## Calculated density and volume per atom for crystals that contain potassium

The following table covers 11 crystals that contain potassium and gives their density and volume per atom as calculated with PBE in VASP 6.6.1. The mean atomic mass does not come from the calculations. It follows directly from the formula.

```
crystal      structure  mean atomic mass (u)  density (g/cm³)  volume per atom (Å³)
KNaF2             R-3m                  25.0             2.56                 16.22
KOs            WC type                 114.7             9.81                 19.41
K3AlO2           P-6m2                  29.4             2.26                 21.59
RbK15Cl16        Fm-3m                  38.7             2.27                 28.29
K3Si4            Pm-3m                  32.8             1.65                 32.94
KSnS3           P4/mmm                  50.8             2.54                 33.26
K2Ti       cubic Laves                  42.0             1.77                 39.41
K2Br            I4/mmm                  52.7             1.92                 45.52
K4TeBr2            P-1                  63.4             2.31                 45.56
K4Cl3            P-6m2                  37.5             1.29                 48.15
K3ScSi          P6/mmm                  38.1             1.30                 48.66
```

In general, where the volume per atom is larger, the density is lower. The trend fails for K4TeBr2 against K3Si4: K4TeBr2 leads in volume per atom (45.56 Å³ against 32.94 Å³), but its density is higher (2.31 g/cm³ against 1.65 g/cm³). The atoms of K4TeBr2 take up more room than those of K3Si4, yet K4TeBr2 has the higher density. Its mean atomic mass of 63.4 u against 32.8 u for K3Si4 explains this, because density is mean atomic mass over volume per atom. The volume per atom ranges from 16.22 Å³ for KNaF2 up to 48.66 Å³ for K3ScSi.